**Calculated mean nearest-neighbour distance, minimum direct gap and ionisation energy of films that contain hafnium**

In this exercise we work with 12 films that contain hafnium, whose mean nearest-neighbour distance, minimum direct gap and ionisation energy were computed at the PBE level in VASP.

<table>
<tr><th>crystal</th><th>crystal structure</th><th>film</th><th>mean nearest-neighbour distance (Å)</th><th>minimum direct gap (eV)</th><th>ionisation energy (eV)</th></tr>
<tr><td>HfTiS4(010)</td><td>Pc</td><td>11.9 Å</td><td>2.3980</td><td>0.459</td><td>5.90</td></tr>
<tr><td>HfZnSb2(11-20)</td><td>R3m</td><td>4.5 Å</td><td>2.7144</td><td>0.702</td><td>4.97</td></tr>
<tr><td>ZrHfS4(100)</td><td>I-4m2</td><td>7.6 Å</td><td>2.4536</td><td>1.275</td><td>5.78</td></tr>
<tr><td>Hf2Ge3O10(001)</td><td>–</td><td>7 Å, Hf at the surface</td><td>1.9030</td><td>1.408</td><td>3.83</td></tr>
<tr><td>Hf2Sn3O10(110)</td><td>–</td><td>7 Å, Hf at the surface</td><td>1.9963</td><td>1.666</td><td>6.06</td></tr>
<tr><td>HfPbS3(010)</td><td>Pnma</td><td>5.7 Å</td><td>2.4719</td><td>1.773</td><td>5.76</td></tr>
<tr><td>HfSnO4(100)</td><td>C2/m</td><td>10.5 Å</td><td>2.0622</td><td>1.849</td><td>5.97</td></tr>
<tr><td>HfAl2CdO6(11-20)</td><td>P-3m1</td><td>6.8 Å</td><td>1.8807</td><td>2.196</td><td>5.49</td></tr>
<tr><td>Hf3Ti2O10(001)</td><td>–</td><td>8 Å, Ti at the surface</td><td>1.9393</td><td>2.200</td><td>6.15</td></tr>
<tr><td>ZrHfTi2O8(100)</td><td>I-4m2</td><td>3.4 Å</td><td>1.8702</td><td>3.290</td><td>7.01</td></tr>
<tr><td>ZrHfO4(010)</td><td>Pc</td><td>5.3 Å</td><td>2.0049</td><td>3.912</td><td>7.18</td></tr>
<tr><td>HfO2(100)</td><td>I4_1/amd</td><td>8.0 Å</td><td>1.9943</td><td>4.607</td><td>6.71</td></tr>
</table>

If the rows are compared pairwise, the one with the higher ionisation energy usually also has the larger minimum direct gap. Compare HfTiS4(010) with Hf2Ge3O10(001). With 5.90 eV against 3.83 eV, HfTiS4(010) has the higher ionisation energy, and still its minimum direct gap is smaller: 0.459 eV against 1.408 eV. Splitting the table helps. For the 3 crystals that contain zirconium, the mean ionisation energy is 6.66 eV, and for the remaining ones it is 5.65 eV. At the top of the range stands ZrHfO4(010), with an ionisation energy of 7.18 eV. At the bottom stands Hf2Ge3O10(001), with 3.83 eV.